The table below collects the band gap and formation energy for 9 crystals that contain lanthanum, computed with PBE in CP2K 2026.2. Mean atomic mass is different: there is no calculation behind it, just the chemical formula. Calculated with PBE, band gaps usually fall short of the measured ones.

<table>
<tr><th>crystal</th><th>structure</th><th>band gap (eV)</th><th>formation energy (eV/atom)</th><th>mean atomic mass (u)</th></tr>
<tr><td>LaGaO3</td><td>I4/mcm</td><td>3.0</td><td>-2.5960</td><td>51.33</td></tr>
<tr><td>La2MnAlO6</td><td>P4/mmm</td><td>0.0</td><td>-2.9061</td><td>45.57</td></tr>
<tr><td>LaInPt</td><td>P-62m</td><td>0.0</td><td>-0.9492</td><td>149.60</td></tr>
<tr><td>KLaCl4</td><td>R-3m</td><td>4.7</td><td>-2.3380</td><td>53.30</td></tr>
<tr><td>La7Co3</td><td>P6_3mc</td><td>0.0</td><td>-0.0010</td><td>114.92</td></tr>
<tr><td>KLaWO4</td><td>I4mm</td><td>0.0</td><td>-2.2931</td><td>60.83</td></tr>
<tr><td>CsLaTi2O6</td><td>P4/mmm</td><td>1.5</td><td>-2.8742</td><td>46.35</td></tr>
<tr><td>LaCrO3</td><td>cubic perovskite</td><td>0.5</td><td>-2.7118</td><td>47.78</td></tr>
<tr><td>La2Sn</td><td>P6_3/mmc</td><td>0.0</td><td>-0.5810</td><td>132.18</td></tr>
</table>

As a rough rule in this table, a higher mean atomic mass goes along with a higher formation energy, with some exceptions. Not every pair fits. With 149.60 u, LaInPt has a higher mean atomic mass than La7Co3 (114.92 u), and still its formation energy of -0.9492 eV/atom is lower than that of La7Co3, -0.0010 eV/atom.